The table below gives calculated band gaps for 9 crystals of space group P3m1, obtained with vdW-DF-cx as implemented in Quantum ESPRESSO. Before these calculations, all geometries had been optimised using PBEsol. Unlike the other columns, the mean atomic mass comes straight from the composition and involves no calculation of the crystal.

| crystal | mean atomic mass (u) | band gap (eV) |
|---|---|---|
| Cd2AsCl | 84 | 0.000 |
| Cd2PCl | 73 | 0.000 |
| Zn2CdSe2S | 72 | 1.087 |
| Si6Ge7Pb2C | 69 | 0.000 |
| ZnCd2S3 | 64 | 1.126 |
| MgCd2S3 | 58 | 1.505 |
| BeCd2S3 | 55 | 1.501 |
| AlGa5N6 | 38 | 2.148 |
| SiC | 20 | 1.776 |

Crystals with a higher mean atomic mass generally have a smaller band gap, although the pattern is not without exceptions. The trend does not hold for Zn2CdSe2S and Si6Ge7Pb2C. Although Zn2CdSe2S has the higher mean atomic mass of the two (72 u versus 69 u), its band gap of 1.087 eV is larger than that of Si6Ge7Pb2C (0.000 eV). Cd2PCl and Zn2CdSe2S have nearly the same mean atomic mass (73 u and 72 u) but clearly different values of band gap (0.000 eV and 1.087 eV).